In the table that follows, 10 crystals of three elements are listed together with their band gap and elastic constant C12. These values were not measured but calculated, with PBE+D3 in SIESTA.

```
crystal          band gap (eV)  C12 (GPa)
Cd2HgTe3 (P3m1)            0.2         31
Mg2PCl (R3m)               0.3         40
Li4PH (I4_1/a)             1.0         27
CsAgF2 (P4/mmm)            1.6         33
LiGaTe2 (I-42d)            1.7         25
Mg2SeS (R3m)               2.8         42
CsNaF2 (P4/mmm)            4.0         27
CsKF2 (P4/mmm)             5.1         26
CsRbF2 (P4/mmm)            5.2         19
Cs2GeF6 (Fm-3m)            5.9         12
```

In most cases, a crystal with a higher elastic constant C12 than another had a smaller band gap. An exception was found in Mg2SeS and Cd2HgTe3. Although the elastic constant C12 was higher for Mg2SeS (42 GPa) than for Cd2HgTe3 (31 GPa), the band gap of Mg2SeS was larger: 2.8 eV against 0.2 eV. The elastic constant C12 ranged from 12 GPa for Cs2GeF6 to 42 GPa for Mg2SeS. The series CsNaF2 27 GPa, CsKF2 26 GPa, CsRbF2 19 GPa showed a steady fall of the elastic constant C12 as one element was replaced by the next one down its group. The 5 crystals that contain fluorine had a mean elastic constant C12 of 23 GPa, the others one of 33 GPa.